## Calculated formation energy and mean nearest-neighbour distance of crystals of space group P6/mmm that contain nickel

For each of 8 crystals of space group P6/mmm that contain nickel, the table shows the formation energy and mean nearest-neighbour distance. These figures were computed with MACE-MPA-0, using MACE.

```
crystal   formation energy (eV/atom)  mean nearest-neighbour distance (Å)
CeYNi6B4                      -0.436                                2.261
ScNi5                         -0.279                                2.452
YNi5                          -0.318                                2.493
LaNi5                         -0.279                                2.530
LaMn2Ni3                      -0.168                                2.570
CoNiSn2                       -0.168                                2.617
FeNiSn2                       -0.099                                2.650
InNi                          -0.177                                2.651
```

- The mean nearest-neighbour distance mostly follows the formation energy. A higher formation energy usually comes with a larger mean nearest-neighbour distance.
- LaMn2Ni3 and InNi go against this. Although LaMn2Ni3 has the higher formation energy of the two (-0.168 eV/atom and -0.177 eV/atom), its mean nearest-neighbour distance of 2.570 Å is smaller than the 2.651 Å of InNi.
- The mean nearest-neighbour distance ranges from 2.261 Å for CeYNi6B4 to 2.651 Å for InNi.